## Calculated values of maximum atomic spin moment and degree of spin polarisation near the Fermi level for crystals that contain boron

In the table that follows, 14 crystals that contain boron are listed together with their maximum atomic spin moment and degree of spin polarisation near the Fermi level. These values were not measured but calculated, with LDA in GPAW 26.7.0. Before these calculations, the structures had been relaxed with a different method, PBEsol.

\begin{tabular}{lrr}
\hline
crystal & max. spin moment of an atom (μB) & degree of spin polarisation (\%) \\
\hline
MnCoPt2B2 (Cm) & 2.6 & 21.12 \\
FeCoPt2B2 (Fmm2) & 2.1 & 43.06 \\
FePtB (Ima2) & 2.1 & 45.65 \\
Mn2GaB (Pmn2\_1) & 2.0 & 2.81 \\
FeCo2NiB2 (Cm) & 1.7 & 42.58 \\
FeNiB (Ima2) & 1.6 & 33.68 \\
MnB (Pnma) & 1.6 & 29.31 \\
FeNi3B2 (Fmm2) & 1.3 & 21.69 \\
AlFe2B2 (Cmmm) & 1.0 & 8.43 \\
Co2B (I4/mcm) & 0.8 & 48.09 \\
FeCoB2 (Pmc2\_1) & 0.8 & 55.88 \\
FeNiB2 (Amm2) & 0.7 & 3.57 \\
MnCo2NiB4 (Pm) & 0.5 & 3.42 \\
MnCrB8 (P2/m) & 0.3 & 27.09 \\
\hline
\end{tabular}

The values of the maximum atomic spin moment were scattered without a clear pattern when set against the degree of spin polarisation near the Fermi level. For the 5 crystals that contain manganese, the mean degree of spin polarisation near the Fermi level was 16.75 %. For the rest of the table it was 33.63 %.